We ran LDA calculations in Quantum ESPRESSO 7.5 for 14 point defects in crystals that contain nitrogen. The table shows the resulting change in volume per atom and distance to the site's neighbours.

| crystal | crystal structure | defect | change in volume (%) | mean distance to neighbours (Å) |
|---|---|---|---|---|
| HfTiN2 | P4/mmm | 25% W | -2.02 | 2.1537 |
| Ga6AsP2N3 | P31m | 16.7% Zn | -1.87 | 2.1272 |
| HfN | rock salt | V-doped, cell of 32 atoms | -1.28 | 2.2087 |
| Hf2VN3 | P-3m1 | 25% Zr | 0.45 | 2.2379 |
| TiMoN2 | P-6m2 | 11.1% Nb | 0.72 | 2.1665 |
| GaAl3N4 | P3m1 | C-doped, cell of 32 atoms | 1.12 | 1.9397 |
| GaInN2 | P3m1 | Pb-doped, cell of 36 atoms | 1.24 | 2.1798 |
| AlGaIn4N6 | P3m1 | 25% Sn | 1.57 | 2.1454 |
| TiWN | Cm | 16.7% Zr | 2.40 | 2.1646 |
| Y2Sc3AlN6 | P3m1 | 25% Ba | 3.44 | 2.7142 |
| ScAlN2 | R3m | Si-doped, cell of 28 atoms | 5.00 | 2.4229 |
| Ta3CN2 | Amm2 | 16.7% Bi | 5.60 | 2.4294 |
| ScGaN2 | R-3m | Si-doped, cell of 28 atoms | 7.03 | 2.4878 |
| NbN | I4_1md | 25% Ge | 15.87 | 2.4173 |

The distance to the site's neighbours tends to follow the change in volume per atom. Higher values of one mostly come with higher values of the other. AlGaIn4N6 with 25% Sn breaks the pattern when set beside V-doped HfN. Its change in volume per atom is larger (1.57 % against -1.28 %). Its distance to the site's neighbours, however, is smaller (2.1454 Å against 2.2087 Å). The largest distance to the site's neighbours in the table belongs to Y2Sc3AlN6 with 25% Ba, at 2.7142 Å. The smallest belongs to C-doped GaAl3N4, at 1.9397 Å.